This memo covers 8 crystals that contain osmium. Their bulk modulus, shear modulus and transverse speed of sound come from SevenNet-0 calculations run in SevenNet and are given in the table that follows.

```
crystal      structure  bulk modulus (GPa)  shear modulus (GPa)  transverse speed of sound (km/s)
Os2As2O7         Fd-3m                 233                   84                               3.2
Os2Sb2O7         Fd-3m                 215                   70                               2.8
Sc2Os2O7         Fd-3m                 207                   71                               3.0
La3Fe4Os4B6       Fmm2                 200                   57                               2.3
In2Os2O7         Fd-3m                 178                   68                               2.7
HfVMnOs          F-43m                 170                   22                               1.3
ThOs2Ge2        I4/mmm                 146                   24                               1.3
Sr3ZrOsO7         I4mm                 131                   55                               3.0
```

The table shows a positive tendency between bulk modulus and shear modulus. A higher bulk modulus mostly comes with a higher shear modulus. HfVMnOs and Sr3ZrOsO7 go against this tendency. The bulk modulus of HfVMnOs (170 GPa) is higher than that of Sr3ZrOsO7 (131 GPa), yet its shear modulus (22 GPa) is lower than the shear modulus of Sr3ZrOsO7 (55 GPa).